**Worked example: band gap and formation energy of crystals that contain zinc**

The values in the table are not measured but calculated: band gap and formation energy for 9 crystals that contain zinc, obtained with PBE in ABINIT.

| crystal | structure | band gap (eV) | formation energy (eV/atom) |
|---|---|---|---|
| ZnCdHgSe3 | P3m1 | 0.00 | -0.4887 |
| Zn2AgAu | Heusler | 0.00 | -0.1520 |
| ScZn2Au | Heusler | 0.00 | -0.4591 |
| ZnPtGe2 | P-3m1 | 0.00 | -0.2032 |
| ZnS | NiAs type | 0.40 | -0.4788 |
| Zn5TeS4 | I-4m2 | 0.94 | -0.7097 |
| MgZn2CdTe4 | Pm | 1.15 | -0.5567 |
| ZnGeO2 | Pmn2_1 | 1.81 | -1.1213 |
| MgZnSn2O6 | R3 | 1.83 | -1.7391 |

Crystals with a higher formation energy mostly have a smaller band gap. Not every pair follows this. Although ZnS has a higher formation energy than ZnCdHgSe3 (-0.4788 eV/atom against -0.4887 eV/atom), its band gap is larger (0.40 eV against 0.00 eV).